Each of the 11 crystals of space group Pm in this table has its bulk modulus, minimum optical phonon frequency and Poisson's ratio given, calculated with SevenNet-l3i5 in SevenNet.

```
crystal,bulk modulus (GPa),min. optical phonon at Γ (cm⁻¹),Poisson's ratio
NiPd3Si3Ge,153.78,69.0,0.4010
NiPd3Ru2Si3,217.44,71.2,0.3943
Ni6Pd2Si3Ge,151.26,73.6,0.3888
Ni3RuSi3Ge,177.75,126.6,0.3679
Zr4PdPt3Si4,174.46,79.3,0.3478
Zr4CoPt3Si4,177.62,80.1,0.3463
Nb3Al3N8,117.22,87.8,0.3398
V3Al3N8,105.67,50.2,0.3357
Ta3Al3N8,107.04,67.8,0.3282
ZrHf2SnO8,140.44,60.0,0.3154
In2AsP,52.04,45.1,0.2800
```

The minimum optical phonon frequency ranges from 45.1 cm⁻¹ for In2AsP up to 126.6 cm⁻¹ for Ni3RuSi3Ge. Crystals with a higher minimum optical phonon frequency mostly have a higher bulk modulus too.

NiPd3Ru2Si3 and Nb3Al3N8 are one counterexample. The minimum optical phonon frequency of Nb3Al3N8 (87.8 cm⁻¹) is higher than that of NiPd3Ru2Si3 (71.2 cm⁻¹), but the bulk modulus of Nb3Al3N8 (117.22 GPa) is lower than that of NiPd3Ru2Si3 (217.44 GPa). Averaged over the 3 crystals that contain germanium, the minimum optical phonon frequency is 89.7 cm⁻¹. Over the remaining ones it is 67.7 cm⁻¹.